**Data for crystals of space group Cmcm: Fermi velocity, volume per atom and melting point**

The table lists the Fermi velocity, volume per atom and melting point of 7 crystals of space group Cmcm, calculated with r2SCAN in VASP 6.6.1. Melting was simulated with a machine-learned potential, and the result corrected to r2SCAN.

```
crystal  mean Fermi velocity (×10⁵ m/s)  volume per atom (Å³)  melting point (K)
ZrAl                                4.5                19.600             1695.7
HfPt                                4.5                18.543             2237.8
VB                                  4.1                 8.989             2983.1
YAg                                 3.6                24.617             1193.8
LaPd                                5.1                25.632             1275.2
ZrPt                                4.8                19.146             2023.1
TiAl                                3.6                16.335             1532.1
```

The table shows a broad inverse relation between volume per atom and melting point: a larger volume per atom usually accompanies a lower melting point. Counter to this, ZrPt combines a larger volume per atom than TiAl (19.146 Å³ against 16.335 Å³) with a higher melting point (2023.1 K against 1532.1 K). The volume per atom ranges from 8.989 Å³ for VB to 25.632 Å³ for LaPd.